The defect formation energy, maximum shift of a host atom and outward shift of the neighbours of 9 point defects in crystals that contain oxygen follow, all computed in SevenNet with SevenNet-l3i5+D3(BJ).

```
crystal,crystal structure,defect,defect formation energy (eV),max. shift of a host atom (Å),mean outward shift of neighbours (Å)
MgZnO2,P-4m2,"Mg-on-Zn antisite, cell of 32 atoms",-2.4,0.0,-0.021
K2TaNbO6,P4/mmm,"Nb-on-Ta antisite, cell of 40 atoms",1.2,0.0,0.009
ZrHf2TiO8,Pm,"O vacancy (next to 1 Ti), cell of 23 atoms",6.0,0.3,0.164
Ta3NbO10,P1,"O vacancy (site 8 of 10), cell of 27 atoms",6.1,0.2,0.100
HfO2,I4_1/amd,"Hf vacancy, cell of 29 atoms",6.9,0.3,0.157
GeO2,P4_2/mnm,"Ge vacancy, cell of 47 atoms",7.0,0.1,0.072
Ti3Zn2O8,R-3m,"Zn-on-Ti antisite, cell of 26 atoms",8.0,0.2,0.078
La2LuY3O9,P3m1,"Y vacancy (site 3 of 3), cell of 44 atoms",12.4,0.8,0.260
La3NbO7,Cmcm,"Nb vacancy, cell of 43 atoms",16.1,0.4,0.263
```

As a rule, where the defect formation energy is higher, the maximum shift of a host atom is larger too. Not every pair follows the rule. The defect formation energy of the Ge vacancy in GeO2 is higher than that of the O vacancy in ZrHf2TiO8, 7.0 eV against 6.0 eV, yet its maximum shift of a host atom, 0.1 Å, is smaller than that of the O vacancy in ZrHf2TiO8, 0.3 Å. A further exception involves the Zn-on-Ti antisite in Ti3Zn2O8 and the Hf vacancy in HfO2. Of the two, the Zn-on-Ti antisite in Ti3Zn2O8 has the higher defect formation energy (8.0 eV versus 6.9 eV) and yet the smaller maximum shift of a host atom (0.2 Å versus 0.3 Å). The defect energies use the pure elements as the source and sink of atoms. The defects themselves are neutral.